### Density, band gap and volume per atom for a set of crystals of space group I-4 that contain sulfur

The table below lists the density, band gap and volume per atom of 15 crystals of space group I-4 that contain sulfur, all calculated with r2SCAN in the unnamed code. Keep in mind that this kind of calculation says nothing about whether every one of these crystals can be made. Some are known only on paper.

| crystal | density (g/cm³) | band gap (eV) | volume per atom (Å³) |
|---|---|---|---|
| AlGaCu2S4 | 3.956 | 1.71 | 18.47 |
| AlGaAg2S4 | 4.281 | 2.04 | 21.37 |
| LaLuNb2S8 | 4.438 | 1.23 | 23.58 |
| InCu2BS4 | 4.528 | 1.56 | 17.46 |
| Na2AlGaS4 | 2.487 | 3.80 | 22.61 |
| Li2GaInS4 | 3.170 | 3.10 | 21.39 |
| CdCu2SiS4 | 4.281 | 1.64 | 19.19 |
| LiIn2CuS4 | 4.056 | 1.15 | 21.92 |
| Ga2CdS4 | 3.946 | 2.72 | 22.85 |
| ZnCu2GeS4 | 4.406 | 1.02 | 18.53 |
| InAg2BS4 | 4.820 | 1.47 | 20.22 |
| In2AgAuS4 | 5.643 | 0.25 | 24.38 |
| AlGaAu2S4 | 6.123 | 0.84 | 20.98 |
| InAu2BS4 | 6.774 | 0.36 | 19.85 |
| ZnCuAgGeS4 | 4.553 | 0.73 | 19.95 |

Of all the entries, InAu2BS4 shows the highest density (6.774 g/cm³) and Na2AlGaS4 the lowest (2.487 g/cm³). As a rough rule in this table, the band gap is smaller for crystals whose density is higher, although not every pair follows it. This does not hold for InCu2BS4 and LiIn2CuS4: the density of InCu2BS4 is higher (4.528 g/cm³ compared with 4.056 g/cm³), but its band gap is larger, 1.56 eV against 1.15 eV.